The table below gives the mean nearest-neighbour distance, band gap and density of 8 crystals that contain lead, which I calculated with r2SCAN in the unnamed code. The mean atomic mass is not a calculated result but follows directly from the formula.

```
crystal        structure  mean atomic mass (u)  mean nearest-neighbour distance (Å)  band gap (eV)  density (g/cm³)
Cd3PbTe4           Pm-3m                   132                                3.099            0.0             7.36
SiSn2Pb              R3m                   118                                2.688            0.0             6.00
Cd3PbSe4           Pm-3m                   108                                2.908            0.0             7.26
GePbC2              P3m1                    76                                2.048            0.4             8.40
ZnHgPbTe3           Imm2                   143                                2.812            0.7             6.47
ZrHf2SnPb4O12       Amm2                    79                                2.132            2.7             9.27
ZrSnPb2O6           I4mm                    72                                2.140            2.8             8.46
SrHfTiPbO6           I-4                    62                                2.112            3.0             7.94
```

On the whole, the density falls as the mean atomic mass rises, though not for every pair. ZrHf2SnPb4O12 goes against this. Its mean atomic mass is higher than that of SrHfTiPbO6 (79 u against 62 u), yet its density is higher (9.27 g/cm³ against 7.94 g/cm³). I find a mean density of 8.56 g/cm³ for the 3 crystals that contain oxygen and of 7.10 g/cm³ for the remainder.